Minimum direct gap and surface energy of films that contain calcium

Using LDA in CP2K, we obtained the minimum direct gap and surface energy of 6 films that contain calcium. The table shows them.

| crystal | crystal structure | film | minimum direct gap (eV) | surface energy (J/m²) |
|---|---|---|---|---|
| Ca2ZnN2(100) | I4/mmm | 3.6 Å | 0.60 | 1.103 |
| Ca2IN(11-20) | R-3m | 7.5 Å | 1.40 | 0.736 |
| CaSnO3(10-11) | R-3 | 18.2 Å | 2.31 | 1.561 |
| CaMoO4(001) | I4_1/a | 8.5 Å | 3.24 | 0.728 |
| CaCl2(111) | fluorite | 7.6 Å | 5.12 | 0.315 |
| CaSO4(100) | Cmcm | 10.5 Å | 5.76 | 0.424 |

The minimum direct gap is largest for CaSO4(100), at 5.76 eV, and smallest for Ca2ZnN2(100), at 0.60 eV. The minimum direct gap largely runs against the surface energy. Crystals with a higher surface energy mostly show a smaller minimum direct gap. CaSnO3(10-11) and Ca2ZnN2(100) go against this trend. The surface energy of CaSnO3(10-11) is higher (1.561 J/m² against 1.103 J/m²). Yet its minimum direct gap is larger: 2.31 eV against 0.60 eV.